## Table of band gaps for crystals of three elements

We calculate the band gaps of 11 crystals of three elements. We use PBE0@PBE and run the calculations in GPAW 26.7.0. The table below shows the results. PBE provides the relaxed structures. The calculations here start from them. The formula fixes the mean atomic mass. The calculations do not produce it.

```
crystal	structure	band gap (eV)	mean atomic mass (u)
KIO4	I4_1/a	5.2	38.3
B3SbAs2	Cm	2.1	50.7
AlInO3	R-3c	4.2	38.0
Bi3AsO7	P-1	3.9	74.0
AlGaO3	R-3	6.3	28.9
Ca3BN3	P4/mmm	2.3	24.7
SiGeO4	P6_3	6.9	27.5
NaLiO	P6_3/mmc	5.1	15.3
Al3BN4	P-43m	5.3	18.5
Na2SO4	Fddd	7.6	20.3
CsSrBr3	Pnma	6.4	92.0
```

In this table the band gap and the mean atomic mass show no clear relation. The band gap of AlGaO3 is 6.3 eV. The band gap of CsSrBr3 is 6.4 eV, nearly the same. Yet the mean atomic mass is 28.9 u for AlGaO3 and 92.0 u for CsSrBr3. Na2SO4 has the largest band gap in the table, at 7.6 eV. B3SbAs2 has the smallest, at 2.1 eV.